Results for crystals that contain sodium: density, band gap and Debye temperature

The following table gives calculated values for 13 crystals that contain sodium: the density, band gap and Debye temperature, obtained with r2SCAN in GPAW.

| crystal | structure | density (g/cm³) | band gap (eV) | elastic Debye temperature (K) |
|---|---|---|---|---|
| CsNa2Bi | Heusler | 4.7 | 0.7 | 138.2 |
| Na2HgSnSe3S | Cm | 4.8 | 0.8 | 129.4 |
| NaLi5Sb2 | P3m1 | 2.9 | 1.0 | 321.2 |
| NaGa2TlTe4 | I422 | 6.0 | 1.3 | 163.1 |
| Na3PSe4 | I-43m | 3.5 | 1.5 | 155.6 |
| NaAlCd2Te4 | I-42m | 4.7 | 1.7 | 156.5 |
| NaAl2AgSe4 | I-4 | 4.1 | 2.3 | 206.7 |
| KNaSe | P4/nmm | 2.5 | 2.5 | 222.1 |
| NaSrLiGeS4 | I-4 | 3.0 | 2.8 | 299.3 |
| NaGaS2 | I-42d | 2.8 | 3.2 | 245.5 |
| Cs2NaInCl6 | Fm-3m | 3.5 | 3.8 | 212.1 |
| NaBr | rock salt | 3.2 | 5.0 | 228.0 |
| NaLiCl2 | P4/mmm | 2.1 | 6.4 | 379.6 |

Crystals with a higher density tend to have a lower Debye temperature, though not without exception. Not every pair follows the tendency. NaSrLiGeS4 has the higher density (3.0 g/cm³, compared with 2.5 g/cm³ for KNaSe), yet its Debye temperature is higher (299.3 K, compared with 222.1 K). With 379.6 K, the Debye temperature of NaLiCl2 is the highest in the table. The Debye temperature of Na2HgSnSe3S, 129.4 K, is the lowest. Among the crystals, 3 contain lithium. Their mean Debye temperature is 333.4 K, while the other crystals have a mean of 185.7 K. Some of these crystals exist only on paper, and calculations like these do not show which of them can be made.